# Crystals that contain tin compared by minimum direct gap, elastic constant C13 and elastic constant C33

For 10 crystals that contain tin, the minimum direct gap, elastic constant C13 and elastic constant C33 were calculated with PBEsol, using the unnamed code, and the results are collected in the following table.

```
crystal     structure  minimum direct gap (eV)  C13 (GPa)  C33 (GPa)
GeSnO2           P4mm                    1.717       13.1         48
ZrSn3S8          R-3m                    0.647       18.2         77
SnPb6Te7         R-3m                    0.513       35.0         66
SnPb3O6           R-3                    1.391       56.7        157
Be2SiSnP4         I-4                    1.142       58.1        144
ZnCdSn2O6          R3                    1.324       76.3        149
Ba3Hf2SnO9     P4/mmm                    2.924       85.2        324
Ge3Sn3N8         R-3m                    0.941       89.8        429
CdSnO3            R3c                    0.763      109.6        197
SnSiO4        P-42_1m                    2.022      160.6        551
```

In general, the elastic constant C33 increases with the elastic constant C13, although the correspondence is not strict. SnPb6Te7 departs from this trend. Its elastic constant C13 is higher than that of ZrSn3S8 (35.0 GPa against 18.2 GPa), yet its elastic constant C33 is lower (66 GPa against 77 GPa). Of the crystals listed, SnSiO4 has the highest elastic constant C33, at 551 GPa, and GeSnO2 the lowest elastic constant C33, at 48 GPa.